## Comparing distance to the site's neighbours and change in volume per atom across point defects in crystals that contain selenium

We used LAMMPS 22 Jul 2025 with Stillinger-Weber to calculate the distance to the site's neighbours and change in volume per atom of 9 point defects in crystals that contain selenium. The table shows what came out.

```json
[
  {"crystal": "Zn2TeSe", "crystal structure": "P3m1", "defect": "Cd-doped, cell of 36 atoms", "mean distance to neighbours (Å)": 2.661, "change in volume (%)": 0.92},
  {"crystal": "Zn4Te2SeS", "crystal structure": "P3m1", "defect": "Cd-doped, cell of 32 atoms", "mean distance to neighbours (Å)": 2.620, "change in volume (%)": 1.01},
  {"crystal": "CdHg2Te2Se", "crystal structure": "P3m1", "defect": "S-doped, cell of 24 atoms", "mean distance to neighbours (Å)": 2.596, "change in volume (%)": -0.98},
  {"crystal": "Cd2TeSe", "crystal structure": "R3m", "defect": "S-doped, cell of 28 atoms", "mean distance to neighbours (Å)": 2.591, "change in volume (%)": -0.77},
  {"crystal": "ZnSe", "crystal structure": "zinc blende", "defect": "Hg-doped, cell of 54 atoms", "mean distance to neighbours (Å)": 2.588, "change in volume (%)": 0.81},
  {"crystal": "ZnCd2Te2Se", "crystal structure": "P3m1", "defect": "S-doped, cell of 24 atoms", "mean distance to neighbours (Å)": 2.586, "change in volume (%)": -0.87},
  {"crystal": "Cd3TeSe2", "crystal structure": "P3m1", "defect": "S-doped, cell of 54 atoms", "mean distance to neighbours (Å)": 2.581, "change in volume (%)": -0.42},
  {"crystal": "CdSe", "crystal structure": "wurtzite", "defect": "12.5% Zn", "mean distance to neighbours (Å)": 2.506, "change in volume (%)": -2.34},
  {"crystal": "Cd2SeS", "crystal structure": "P3m1", "defect": "Zn-doped, cell of 36 atoms", "mean distance to neighbours (Å)": 2.447, "change in volume (%)": -1.15}
]
```

Of all the crystals in the table, Cd-doped Zn2TeSe has the largest distance to the site's neighbours (2.661 Å) and Zn-doped Cd2SeS the smallest (2.447 Å). When we compare the distance to the site's neighbours with the change in volume per atom, we see that a larger distance to the site's neighbours usually comes with a larger change in volume per atom. One case that goes against this is S-doped CdHg2Te2Se compared with S-doped Cd3TeSe2. With a distance to the site's neighbours of 2.596 Å against 2.581 Å, S-doped CdHg2Te2Se has the larger distance to the site's neighbours, but its change in volume per atom of -0.98 % is smaller than the -0.42 % of S-doped Cd3TeSe2. If we only looked at the distance to the site's neighbours, S-doped CdHg2Te2Se and Hg-doped ZnSe would seem alike (2.596 Å and 2.588 Å), but the change in volume per atom separates them clearly (-0.98 % against 0.81 %). For the 6 crystals in the table that contain tellurium, the mean distance to the site's neighbours comes to 2.606 Å. For all the others it is 2.514 Å.